The following table summarizes the band gap, mean nearest-neighbour distance, surface energy and electron affinity of 7 films that contain iodine, as calculated with Quantum ESPRESSO at the PBEsol level.

| crystal | crystal structure | film | band gap (eV) | mean nearest-neighbour distance (Å) | surface energy (J/m²) | electron affinity (eV) |
|---|---|---|---|---|---|---|
| CaHgI2F2(11-20) | R-3m | 7.8 Å | 2.23 | 2.40 | 0.0 | 4.0 |
| CsBaI3(100) | Pnma | 9.1 Å | 3.72 | 3.45 | 0.1 | 2.3 |
| Cu2HgI4(101) | I-42m | 5.4 Å | 1.39 | 2.53 | 0.1 | 3.9 |
| PbI2(001) | rutile | 11.8 Å | 1.85 | 3.08 | 0.2 | 4.0 |
| Cd2PI(11-20) | R3m | 4.3 Å | 2.24 | 2.54 | 0.2 | 3.5 |
| PtI2(010) | P2_1/c | 8.5 Å | 0.61 | 2.59 | 0.4 | 4.9 |
| Sr2IN(11-20) | R-3m | 5.9 Å | 0.37 | 2.67 | 0.6 | 2.4 |

A larger band gap is generally accompanied by a lower surface energy, although the trend is not strict. An exception is found for Cd2PI(11-20) and Cu2HgI4(101). The band gap of Cd2PI(11-20) is larger (2.24 eV against 1.39 eV), yet its surface energy is higher (0.2 J/m² against 0.1 J/m²).